Point defects in crystals that contain boron: gap between filled and empty levels and change in volume per atom

We calculated the gap between filled and empty levels and change in volume per atom of 6 point defects in crystals that contain boron. The method was r2SCAN+D4, and the program was the unnamed code.

| crystal | crystal structure | defect | gap between filled and empty levels (eV) | change in volume (%) |
|---|---|---|---|---|
| AlAg2BS4 | I-4 | Ga-doped, cell of 40 atoms | 2.51 | 2.7 |
| BN | wurtzite | F-doped, cell of 72 atoms | 1.74 | 1.4 |
| B3PC6N2 | P1 | O-doped, cell of 48 atoms | 0.82 | 1.0 |
| AlGaBAs3 | P3m1 | In-doped, cell of 54 atoms | 0.47 | 1.0 |
| CuBC4N4 | P-43m | Ga-doped, cell of 40 atoms | 0.00 | −0.6 |
| CuBS2 | I-42d | 10% Zn | 0.00 | 0.5 |

Sorting by change in volume per atom roughly sorts the crystals by gap between filled and empty levels as well. Where the change in volume per atom is larger, the gap between filled and empty levels is usually larger.